Sheets that contain molybdenum compared by ionisation energy, band gap and electron affinity

The table lists the ionisation energy, band gap and electron affinity of 10 sheets that contain molybdenum, all calculated with HSE06 in VASP. The atoms sit where a prior PBEsol relaxation put them.

```
crystal,ionisation energy (eV),band gap (eV),electron affinity (eV)
MoS3,6.541,0.94,5.60
WMo3S8,6.252,2.31,3.94
WMo2S6,6.233,2.23,4.00
W3MoS8,6.133,2.38,3.76
Mo3Se2S4,6.083,2.27,3.81
WMo2Se2S4,6.014,2.29,3.72
NbReWMoS8,6.006,1.69,4.31
WMo2Te2S4,5.573,2.05,3.52
WMo2Te6,5.130,1.64,3.49
W2MoTe6,5.061,1.65,3.41
```

Sort by electron affinity and the ionisation energy mostly climbs along, though a few crystals step out of line. Take NbReWMoS8 and W3MoS8: the electron affinity is larger for NbReWMoS8 (4.31 eV against 3.76 eV), but the ionisation energy is lower (6.006 eV against 6.133 eV).